### The minimum direct gaps of crystals that contain aluminium

We computed the minimum direct gaps of 13 crystals that contain aluminium at the PBE0@PBE level in GPAW, and the table gathers the values. The geometries used throughout were relaxed beforehand with r2SCAN, a different method from the one used for the properties. The mean atomic mass in the table is not a calculated quantity. It follows directly from the chemical formula.

```json
[
  {"crystal": "AlN", "structure": "wurtzite", "mean atomic mass (u)": 20, "minimum direct gap (eV)": 6.245},
  {"crystal": "YAl5N6", "structure": "P-3m1", "mean atomic mass (u)": 26, "minimum direct gap (eV)": 3.207},
  {"crystal": "CaAl2SnO6", "structure": "R32", "mean atomic mass (u)": 31, "minimum direct gap (eV)": 3.458},
  {"crystal": "Al2InN3", "structure": "Cmc2_1", "mean atomic mass (u)": 35, "minimum direct gap (eV)": 4.125},
  {"crystal": "AlIn2BN4", "structure": "Pm", "mean atomic mass (u)": 40, "minimum direct gap (eV)": 2.437},
  {"crystal": "BaAl2SnO6", "structure": "I-42m", "mean atomic mass (u)": 41, "minimum direct gap (eV)": 3.045},
  {"crystal": "LaLuAl2O6", "structure": "P-3m1", "mean atomic mass (u)": 46, "minimum direct gap (eV)": 6.224},
  {"crystal": "AlAs", "structure": "wurtzite", "mean atomic mass (u)": 51, "minimum direct gap (eV)": 3.153},
  {"crystal": "NaMgAlSe3", "structure": "C2/c", "mean atomic mass (u)": 52, "minimum direct gap (eV)": 2.844},
  {"crystal": "AlGaIn4N6", "structure": "Cm", "mean atomic mass (u)": 53, "minimum direct gap (eV)": 2.245},
  {"crystal": "Al2GaAs3", "structure": "P3m1", "mean atomic mass (u)": 58, "minimum direct gap (eV)": 2.571},
  {"crystal": "AlIn2AsP2", "structure": "Cm", "mean atomic mass (u)": 66, "minimum direct gap (eV)": 2.312},
  {"crystal": "AlIn2AsP2", "structure": "Imm2", "mean atomic mass (u)": 66, "minimum direct gap (eV)": 2.362}
]
```

- As a rule, though not a strict one, the minimum direct gap decreases as the mean atomic mass increases.
- The trend does not hold for LaLuAl2O6 and YAl5N6. Although the mean atomic mass of LaLuAl2O6 is higher (46 u versus 26 u), its minimum direct gap (6.224 eV) is larger than that of YAl5N6 (3.207 eV).
- Of all the entries, AlN reaches the largest minimum direct gap (6.245 eV), while AlGaIn4N6 has the smallest minimum direct gap (2.245 eV).